Calculated density and mean nearest-neighbour distance of crystals of four elements

The following table contains calculated density and mean nearest-neighbour distance for 13 crystals of four elements. The calculations were done with MACE-MPA-0+D3(BJ) in MACE 0.3.16.

```
crystal,density (g/cm³),mean nearest-neighbour distance (Å)
ZrSnPb2O6 (P4mm),8.3,2.1549
BaSrPt2O6 (P-6m2),7.9,2.2003
ZrTiNi2Ge2 (P-4m2),7.1,2.4585
ZrPbS2F2 (P4mm),6.6,2.5181
La2MgMnO6 (R-3),6.3,2.0314
HfSi2GeO8 (Pmmm),6.3,1.8422
YScInN3 (P3m1),6.3,2.3205
Sr2ZrSnO6 (Fm-3m),5.7,2.2227
ZnCdTeSe (R3m),5.6,2.6077
NaNbSb2O6 (P4mm),5.2,2.0682
SrY2TiO6 (R32),4.5,2.0400
AlGaInP3 (Imm2),3.8,2.4026
Mg3ZnSi4P8 (P1),2.6,2.2960
```

Of the crystals in the table, ZnCdTeSe has the largest mean nearest-neighbour distance (2.6077 Å) and HfSi2GeO8 the smallest (1.8422 Å). The mean nearest-neighbour distances show no clear dependence on the densities in this table. These calculations do not show whether all of these crystals can be made. Some of them exist only on paper.